### Maximum shift of a host atom, outward shift of the neighbours and defect formation energy of sulfur vacancies

The table below lists the maximum shift of a host atom, outward shift of the neighbours and defect formation energy of 9 sulfur vacancies. All values were calculated with SevenNet-l3i5+D3(BJ) in SevenNet.

| crystal | crystal structure | defect | max. shift of a host atom (Å) | mean outward shift of neighbours (Å) | defect formation energy (eV) |
|---|---|---|---|---|---|
| BiSbS3 | C2 | S vacancy (next to 1 Bi and 1 Sb), cell of 29 atoms | 1.43 | −0.802 | 1.2 |
| ZnIn2S4 | R3m | S vacancy (next to 4 In), cell of 27 atoms | 1.23 | −0.312 | 1.6 |
| Sn3SeS5 | P3m1 | S vacancy (site 1 of 5), cell of 35 atoms | 0.54 | −0.017 | 1.7 |
| CeSO | P3m1 | S vacancy (site 3 of 3), cell of 35 atoms | 0.14 | 0.086 | 2.4 |
| TiSnS4 | P-3m1 | S vacancy (next to 3 Ti), −1.2% biaxial strain in the (0001) plane, cell of 23 atoms | 0.22 | 0.220 | 2.4 |
| ZrTiSe2S2 | P3m1 | S vacancy (next to 3 Ti), −3% biaxial strain in the (0001) plane, cell of 23 atoms | 0.14 | 0.141 | 2.9 |
| WMoTeS3 | P3m1 | S vacancy (site 2 of 3), cell of 23 atoms | 0.11 | 0.081 | 3.2 |
| Mo2TeS3 | P3m1 | S vacancy (site 3 of 3), cell of 23 atoms | 0.31 | 0.159 | 3.2 |
| ZrHfS4 | P-3m1 | S vacancy (next to 3 Hf), +1.5% biaxial strain in the (0001) plane, cell of 23 atoms | 0.18 | 0.178 | 3.8 |

Of all the crystals in the table, the S vacancy in TiSnS4 has the largest outward shift of the neighbours, at 0.220 Å, and the S vacancy in BiSbS3 has the smallest outward shift of the neighbours, at −0.802 Å. There is a tendency in the table: where the outward shift of the neighbours is larger, the defect formation energy is usually higher as well. It is a tendency, not a strict law, so some crystals may not follow it. The S vacancy in TiSnS4 does not follow this pattern. Its outward shift of the neighbours of 0.220 Å is larger than the 0.081 Å of the S vacancy in WMoTeS3, yet its defect formation energy, 2.4 eV, is lower than that of the S vacancy in WMoTeS3 (3.2 eV). We treat the defects as neutral, and we give their energies for an exchange of atoms with the pure elements.